**Calculated defect formation energy, gap between filled and empty levels and outward shift of the neighbours for point defects in crystals that contain aluminium**

The table lists 8 point defects in crystals that contain aluminium. For each, it gives the defect formation energy, gap between filled and empty levels and outward shift of the neighbours. All values were calculated with PBE in VASP.

| crystal | crystal structure | defect | defect formation energy (eV) | gap between filled and empty levels (eV) | mean outward shift of neighbours (Å) |
|---|---|---|---|---|---|
| Al2GaInO6 | R3 | In-on-Al antisite (site 1 of 2), cell of 40 atoms | 4.4 | 2.82 | 0.162 |
| AlGaO3 | R32 | O vacancy (site 1 of 2), cell of 39 atoms | 6.0 | 2.27 | -0.014 |
| AlGaIn2As4 | Pmm2 | As-on-In antisite, cell of 32 atoms | 1.5 | 0.18 | -0.015 |
| GaAlN2 | P3m1 | Al-on-Ga antisite (site 2 of 3), cell of 48 atoms | -1.9 | 2.51 | -0.052 |
| AlGaIn2Sb4 | Pmm2 | Al-on-In antisite, cell of 32 atoms | -0.1 | 0.00 | -0.126 |
| Al2SbAs | R3m | As-on-Sb antisite, cell of 28 atoms | -0.7 | 0.49 | -0.146 |
| Al5GaP6 | C222 | P vacancy (next to 3 Al and 1 Ga), cell of 23 atoms | 3.9 | 0.00 | -0.172 |
| LaYAl2O6 | R32 | Al-on-La antisite, cell of 40 atoms | 4.5 | 4.18 | -0.501 |

The outward shift of the neighbours and the gap between filled and empty levels show no clear relation in this table. The top value of the outward shift of the neighbours belongs to the In-on-Al antisite in Al2GaInO6: 0.162 Å. The bottom value belongs to the Al-on-La antisite in LaYAl2O6: -0.501 Å. Consider the crystals that contain indium. There are 3 of them. On average their outward shift of the neighbours is 0.007 Å, against -0.177 Å for the others.